# Calculated formation energy, mean nearest-neighbour distance and density for crystals of three elements

Using UPET with PET-MAD-S 1.6+D3(BJ), we obtained the formation energy, mean nearest-neighbour distance and density of 11 crystals of three elements, listed in the table below.

\begin{tabular}{lrrr}
\hline
crystal & formation energy (eV/atom) & mean nearest-neighbour distance (Å) & density (g/cm³) \\
\hline
KLaCl4 (R-3m) & -2.68 & 2.90 & 3.00 \\
Hg4Te3Se (P-43m) & -0.20 & 2.75 & 7.84 \\
TaRuBi (half-Heusler) & -0.11 & 2.69 & 13.58 \\
GaIn5Se6 (Cm) & -0.66 & 2.59 & 5.43 \\
Al5InAs6 (P3m1) & -0.54 & 2.46 & 4.12 \\
SrPbH4 (P4/nmm) & -0.16 & 2.21 & 5.69 \\
RbBS3 (P2\_1/c) & -0.95 & 2.20 & 2.82 \\
AlPS4 (P-42c) & -0.77 & 2.09 & 2.13 \\
Ga2PN (Pmc2\_1) & -0.44 & 2.07 & 5.04 \\
GaIn5N6 (P31m) & -0.25 & 2.06 & 6.88 \\
Al4GaN5 (R3m) & -1.49 & 1.89 & 3.91 \\
\hline
\end{tabular}

The formation energy is highest for TaRuBi at -0.11 eV/atom and lowest for KLaCl4 at -2.68 eV/atom. The density and the formation energy tend to move together. Where the density is higher, the formation energy is mostly higher too. An exception appears between KLaCl4 (density 3.00 g/cm³, formation energy -2.68 eV/atom) and AlPS4 (density 2.13 g/cm³, formation energy -0.77 eV/atom). The density is higher for KLaCl4, but its formation energy is lower.